## Rhodium-doped crystals that contain oxygen: distance to the site's neighbours, maximum gap near the Fermi level and maximum atomic spin moment

Here are distance to the site's neighbours, maximum gap near the Fermi level and maximum atomic spin moment for 9 rhodium-doped crystals that contain oxygen. All values come from PBEsol calculations run in the unnamed code.

| crystal | crystal structure | defect | mean distance to neighbours (Å) | max. gap near the Fermi level (eV) | max. spin moment of an atom (μB) |
|---|---|---|---|---|---|
| GeO2 | P4_2/mnm | Rh-doped, cell of 48 atoms | 1.95 | 0.90 | 0.5 |
| LiNbO3 | R3c | Rh-doped, cell of 40 atoms | 1.96 | 1.42 | 0.9 |
| TiO2 | I4_1/amd | Rh-doped, cell of 30 atoms | 1.96 | 1.28 | 0.5 |
| BaTiO3 | R3m | Rh-doped, cell of 35 atoms | 2.00 | 1.57 | 0.5 |
| BiFeO3 | R3c | Rh-doped, cell of 40 atoms | 2.09 | 0.69 | 3.5 |
| NiO | R-3m | Rh-doped, cell of 28 atoms | 2.09 | 0.41 | 1.3 |
| ZrO2 | P2_1/c | Rh-doped, cell of 24 atoms | 2.15 | 1.60 | 0.5 |
| MgO | rock salt | Rh-doped, cell of 54 atoms | 2.18 | 1.32 | 0.7 |
| SrTiO3 | I4/mcm | Rh-doped, cell of 40 atoms | 2.73 | 0.38 | 2.1 |

Roughly speaking, maximum gap near the Fermi level runs against maximum atomic spin moment: a larger maximum atomic spin moment mostly goes with a smaller maximum gap near the Fermi level. Not every pair follows it. For Rh-doped LiNbO3 the maximum atomic spin moment is 0.9 μB and for Rh-doped GeO2 it is 0.5 μB, but the maximum gap near the Fermi level of Rh-doped LiNbO3 (1.42 eV) is larger than that of Rh-doped GeO2 (0.90 eV).